We calculated the minimum direct gaps of 12 crystals of three elements with PBE+U, using VASP 6.6.1, and collected the results in the table below. The structures come from an earlier relaxation with PBE. No calculation was needed for the mean atomic mass. It is fixed by each formula.

```
crystal   structure  mean atomic mass (u)  minimum direct gap (eV)
ZnGeAs2      Pna2_1                 71.96                    0.171
MoPbO4         Cmmm                 61.19                    0.696
W3MoO12          P4                 52.47                    0.699
ZnGeP2       Pna2_1                 49.99                    1.184
HfMoO5         I4mm                 50.63                    1.244
Ta3SbO10       Pmm2                 58.90                    1.617
Co7AgO8        R-3m                 40.52                    1.993
MgZnO2         Cmmm                 30.42                    2.446
YGaO3           R3c                 41.33                    3.550
LuTaO4         P2/c                 69.99                    4.391
TiSi2O6          C2                 22.23                    4.518
ZrSi2O6          C2                 27.04                    5.392
```

- The largest minimum direct gap belongs to ZrSi2O6 (5.392 eV), the smallest minimum direct gap to ZnGeAs2 (0.171 eV).
- Ordering the crystals by rising minimum direct gap puts them roughly in order of falling mean atomic mass.
- The tendency does not hold for LuTaO4 and ZnGeP2. With 4.391 eV, LuTaO4 has a larger minimum direct gap than ZnGeP2 (1.184 eV), while its mean atomic mass, 69.99 u, is higher than that of ZnGeP2 (49.99 u).
- Averaged over the 3 crystals that contain molybdenum, the minimum direct gap is 0.880 eV. For the others it is 2.807 eV.